Using r2SCAN within VASP, we calculated the work function, surface energy and mean nearest-neighbour distance of 12 films with (001) faces. The results are collected in the table.

| crystal | crystal structure | film | work function (eV) | surface energy (J/m²) | mean nearest-neighbour distance (Å) |
|---|---|---|---|---|---|
| WMo(001) | Imma | 13.3 Å | 4.7 | 3.3 | 2.69 |
| Ti2Cu(001) | I4/mmm | 10.6 Å | 4.0 | 2.8 | 2.67 |
| HfSi(001) | Pnma | 7.8 Å | 4.1 | 2.5 | 2.54 |
| TaW3Si8(001) | C2/m | 4.0 Å | 4.5 | 2.4 | 2.51 |
| NiP2(001) | C2/c | 9.7 Å | 5.1 | 1.8 | 2.18 |
| TiGe2(001) | Fddd | 10.9 Å | 4.2 | 1.7 | 2.62 |
| MnAl12(001) | Im-3 | 11.1 Å | 4.0 | 1.3 | 2.60 |
| Al5Ni(001) | P2/m | 6.6 Å | 4.1 | 1.0 | 2.65 |
| Ni3Se4(001) | C2/m | 15.8 Å | 5.4 | 0.9 | 2.35 |
| CaBi2(001) | Cmcm | 6.8 Å | 4.0 | 0.7 | 3.24 |
| Yb(001) | fcc | 10.7 Å | 2.6 | 0.5 | 3.80 |
| GaP(001) | rock salt | 12.7 Å | 4.9 | 0.4 | 2.51 |

The work function and the surface energy do not appear to be correlated in any systematic way for these crystals.